### Calculated density of states near the Fermi level and maximum atomic spin moment for point defects in crystals that contain platinum

For 9 point defects in crystals that contain platinum the table gives density of states near the Fermi level and maximum atomic spin moment, each value calculated at the r2SCAN level with VASP.

\begin{tabular}{lrrrr}
\hline
crystal & crystal structure & defect & DOS within 0.4 eV of the Fermi level (states/eV per atom) & max. spin moment of an atom (μB) \\
\hline
Pt & fcc & far pair of Ni dopants, cell of 16 atoms & 1.290 & 1.07 \\
NiPt3 & Cu3Au type & Mn-doped, cell of 32 atoms & 1.124 & 3.97 \\
MnPt8 & I4/mmm & Mn-on-Pt antisite (next to 1 Mn and 11 Pt), cell of 27 atoms & 0.965 & 4.05 \\
FeNi4Pd2Pt & P4mm & Al-doped, cell of 32 atoms & 0.858 & 3.28 \\
VPt3 & Cu3Au type & Ag-doped, cell of 32 atoms & 0.840 & 1.77 \\
FePt3 & P4/mmm & Pd-doped, cell of 32 atoms & 0.728 & 3.56 \\
Cu3Pt & Cu3Au type & Co-doped, cell of 32 atoms & 0.419 & 1.92 \\
Al2CoPt & P4/mmm & 25\% Pd & 0.290 & 1.01 \\
Al3NiPt & P3m1 & Mn-doped, cell of 30 atoms & 0.257 & 3.35 \\
\hline
\end{tabular}

Pt (far pair of Ni dopants) comes out with the highest density of states near the Fermi level in the table, 1.290 states/eV per atom, while Mn-doped Al3NiPt has the lowest, 0.257 states/eV per atom. In this table the maximum atomic spin moment and the density of states near the Fermi level don't show any clear relation to each other.